**Net spin moments per atom of crystals of space group I4mm**

Calculated net spin moments per atom of 9 crystals of space group I4mm (PBEsol, SIESTA 5.4.2). Geometries come from a prior relaxation with PBE. Unlike the other columns, the mean atomic mass is taken from the formula.

```
crystal         net moment per atom (μB)  mean atomic mass (u)
CoNiCu                               0.7                 60.39
Mn4Fe3Co4Ni4Cu                       2.0                 57.58
FeCoNi                               1.7                 57.82
ZrNbCrN3                             0.0                 46.36
TaVSe5                               0.1                 89.54
MnFeNi                               1.3                 56.49
Mn4FeCo4Ni4Cu3                       1.3                 58.55
AlCoNi                               0.4                 48.20
FeNiPt                               1.3                103.21
```

The net spin moment per atom is largest for Mn4Fe3Co4Ni4Cu (2.0 μB) and smallest for ZrNbCrN3 (0.0 μB). Mean atomic mass and net spin moment per atom show no clear relation in this table. The 5 crystals that contain iron have a mean net spin moment per atom of 1.5 μB, the others one of 0.3 μB.

The calculations leave open whether every crystal here can be made. Some exist only on paper.